**Calculated work function and density of states near the Fermi level of films with (100) faces**

We calculate the work function and density of states near the Fermi level of 12 films with (100) faces with HISS, using the unnamed plane-wave code, and collect the results in the table below. A relaxation with r2SCAN provides the crystal structures used here.

| crystal | crystal structure | film | work function (eV) | DOS within 0.2 eV of the Fermi level (states/eV per atom) |
|---|---|---|---|---|
| Al3Ru4Mo(100) | I4/mmm | 4.2 Å | 4.704 | 0.485 |
| CaNiGe(100) | P4/nmm | 10.3 Å | 3.273 | 0.500 |
| Zr2TaGe2(100) | P4/mbm | 10.4 Å | 3.800 | 0.527 |
| NbAl5Ni2(100) | I4/mmm | 3.9 Å | 4.490 | 0.307 |
| Nb5W2(100) | I4/mmm | 8.0 Å | 3.695 | 0.657 |
| Sr2Cu3O5(100) | Cmmm | 5.8 Å | 4.181 | 0.191 |
| ScPd7As2(100) | I4/mmm | 8.0 Å | 4.535 | 0.318 |
| V8Au(100) | I4/mmm | 4.4 Å | 3.639 | 0.392 |
| Nb2Ni(100) | I4/mcm | 12.3 Å | 3.545 | 0.748 |
| WMo8(100) | I4/mmm | 9.4 Å | 3.521 | 0.640 |
| V8N(100) | P4_2/mnm | 17.2 Å | 4.809 | 0.653 |
| Hf2Si(100) | I4/mcm | 13.0 Å | 2.723 | 0.390 |

With 4.809 eV, V8N(100) tops the table in work function, and Hf2Si(100) comes last with 2.723 eV. Knowing the work function of a crystal here says little about its density of states near the Fermi level. The density of states near the Fermi level separates Nb5W2(100) (0.657 states/eV per atom) clearly from V8Au(100) (0.392 states/eV per atom), even though their values of work function are nearly equal at 3.695 eV and 3.639 eV.